## Films that contain titanium: calculated work function and density of states near the Fermi level

Listed below are 7 films that contain titanium together with their work function and density of states near the Fermi level. These values were obtained from calculations with r2SCAN+rVV10 performed in VASP 6.6.1. These calculations were performed on structures relaxed in advance with r2SCAN.

| crystal | crystal structure | film | work function (eV) | DOS within 0.2 eV of the Fermi level (states/eV per atom) |
|---|---|---|---|---|
| TiAl(100) | P4/nmm | 9.8 Å | 3.539 | 0.877 |
| TiSi(010) | Cmmm | 12.4 Å | 3.620 | 0.637 |
| TiAlNi2(110) | Heusler | 6.2 Å | 4.309 | 0.551 |
| Ti2VN3(001) | I4/mmm | 18.8 Å | 3.130 | 0.512 |
| TiAl2(001) | I4_1/amd | 18.1 Å | 4.403 | 0.409 |
| TiAl3(111) | Cu3Au type | 11.4 Å | 4.536 | 0.343 |
| TiC(001) | rock salt | 10.7 Å | 4.705 | 0.133 |

In most cases, a larger work function was accompanied by a lower density of states near the Fermi level. An exception to this tendency was TiSi(010): its work function was larger than that of Ti2VN3(001) (3.620 eV against 3.130 eV), yet its density of states near the Fermi level was higher (0.637 states/eV per atom against 0.512 states/eV per atom). Of the crystals in the table, TiC(001) had the largest work function, at 4.705 eV, and Ti2VN3(001) the smallest, at 3.130 eV.